Calculated maximum zone-centre phonon frequency without LO shift and density for crystals that contain cobalt

For 8 crystals that contain cobalt, the maximum zone-centre phonon frequency without LO shift and density were obtained from PBEsol calculations carried out in the unnamed code, and the results are compiled below.

| crystal | max. phonon at Γ, no LO shift (cm⁻¹) | density (g/cm³) |
|---|---|---|
| CoPt2Rh (C2/m) | 232.26 | 16.675 |
| Ta8Co (I4/mmm) | 182.40 | 16.569 |
| CoMo (P4/mmm) | 236.80 | 10.290 |
| CoNi3 (Cu3Au type) | 289.85 | 9.395 |
| TiCo2 (cubic Laves) | 392.65 | 7.824 |
| MgTiCo6C2 (P4/mmm) | 759.91 | 7.278 |
| Co2NiSi6 (P-3m1) | 412.45 | 5.058 |
| Al5Co (P2/m) | 414.23 | 3.742 |

With 16.675 g/cm³, the density of CoPt2Rh is the highest in the set. The lowest density, 3.742 g/cm³, is calculated for Al5Co. A broad inverse correlation between maximum zone-centre phonon frequency without LO shift and density is observed, with a higher maximum zone-centre phonon frequency without LO shift mostly going together with a lower density. An exception is provided by CoPt2Rh and Ta8Co: CoPt2Rh has the higher maximum zone-centre phonon frequency without LO shift (232.26 cm⁻¹ against 182.40 cm⁻¹), yet its density is higher (16.675 g/cm³ against 16.569 g/cm³). Similar maximum zone-centre phonon frequencies without LO shift are obtained for CoPt2Rh and CoMo (232.26 cm⁻¹ against 236.80 cm⁻¹), whereas their densities are clearly distinct (16.675 g/cm³ against 10.290 g/cm³).